Mean nearest-neighbour distance, ionisation energy and minimum direct gap of films that contain arsenic, calculated values

The following table holds 10 films that contain arsenic together with their mean nearest-neighbour distance, ionisation energy and minimum direct gap, all calculated by me with PBEsol in VASP.

```
crystal           crystal structure    film  mean nearest-neighbour distance (Å)  ionisation energy (eV)  minimum direct gap (eV)
AlIn5As6(010)                    Cm  19.1 Å                                 2.56                   4.921                    0.531
Hg2AsI(11-20)                   R3m   6.7 Å                                 2.59                   5.510                    1.574
Al4AsP3(010)                     Cm   3.9 Å                                 2.31                   5.935                    2.224
GaIn4As5(11-20)                 R3m   4.2 Å                                 2.53                   5.152                    1.635
In3SbAs2(11-20)                P3m1   4.4 Å                                 2.63                   5.008                    1.547
Ga2In3SbAs4(100)               Imm2   4.2 Å                                 2.51                   4.929                    0.938
In2AsN(11-20)                   R3m   7.7 Å                                 2.25                   4.831                    0.496
GaAlAs2(100)                 Pmn2_1   6.0 Å                                 2.45                   5.233                    0.246
AlGa2SbAs2(100)                Imm2   8.3 Å                                 2.48                   4.767                    0.708
GaInAsN(11-20)                 P3m1   3.7 Å                                 2.03                   5.361                    1.835
```

In most cases, the crystal with the larger minimum direct gap also has the higher ionisation energy. Not every pair follows this. For Ga2In3SbAs4(100) the minimum direct gap is 0.938 eV and for GaAlAs2(100) it is 0.246 eV, so Ga2In3SbAs4(100) has the larger minimum direct gap, yet the ionisation energy of Ga2In3SbAs4(100), 4.929 eV, is lower than that of GaAlAs2(100), 5.233 eV. The ionisation energy is highest for Al4AsP3(010), with 5.935 eV, and lowest for AlGa2SbAs2(100), with 4.767 eV. I average the ionisation energy separately: 4.901 eV for the 3 crystals that contain antimony, and 5.278 eV for the rest.